**Calculated volume per atom and maximum zone-centre phonon frequency without LO shift of crystals that contain tantalum**

The table lists the volume per atom and maximum zone-centre phonon frequency without LO shift of 10 crystals that contain tantalum. All values were calculated with PET-MAD-S 1.6 in UPET.

```
crystal,structure,volume per atom (Å³),"max. phonon at Γ, no LO shift (cm⁻¹)"
Ta5Nb,Pmmm,18.4,183.20
TiTaMo2,P2/m,16.4,248.77
TiTa2NbAl12,Pmmm,15.6,356.95
Ti2TaCu3,P3m1,14.7,254.39
TaV3Si3Ge,Pmm2,13.9,414.96
Ta2Nb2Mo2C3,C2/m,13.4,652.57
TaGeC2,P6_3mc,13.2,701.13
K2TaNbO6,P4/mmm,12.8,730.08
TaV2Si3C6,P3m1,11.3,859.65
TiTaC2,Pmmn,10.7,631.33
```

The maximum zone-centre phonon frequency without LO shift and the volume per atom mostly move in opposite ways. A crystal with a higher maximum zone-centre phonon frequency without LO shift usually has a smaller volume per atom. The trend has exceptions. One is TaGeC2. Its maximum zone-centre phonon frequency without LO shift is 701.13 cm⁻¹, above the 631.33 cm⁻¹ of TiTaC2. But its volume per atom, 13.2 Å³, is larger than the 10.7 Å³ of TiTaC2. 4 crystals in the table contain carbon. Their mean volume per atom is 12.2 Å³. The other crystals have a mean volume per atom of 15.3 Å³.